# Calculated electron affinity and band gap of films that contain gallium

The 9 films that contain gallium in the table below were treated with r2SCAN in GPAW, and their calculated electron affinity and band gap are listed.

```
crystal          crystal structure    film  electron affinity (eV)  band gap (eV)
AlGa2As3(100)                 Imm2  10.0 Å                     4.2           1.12
Ga3Sb2As(010)                 Imm2  19.0 Å                     4.2           0.60
Ga2Te5(100)                   I4/m  11.8 Å                     4.4           1.21
Ga2InSb3(010)                 Imm2  20.2 Å                     4.0           0.69
CaGaGeH(11-20)                P3m1   4.2 Å                     3.4           0.70
SrGaSiH(11-20)                P3m1   8.3 Å                     3.3           0.78
GaSb(110)              zinc blende  13.0 Å                     4.0           0.68
AlGa2Sb3(11-20)               P3m1   6.6 Å                     4.7           0.28
GaAgSe2(110)                 I-42d   8.4 Å                     4.1           1.79
```

The largest electron affinity in the table is that of AlGa2Sb3(11-20) (4.7 eV), and the smallest is that of SrGaSiH(11-20) (3.3 eV). The data show no consistent trend linking the electron affinity to the band gap.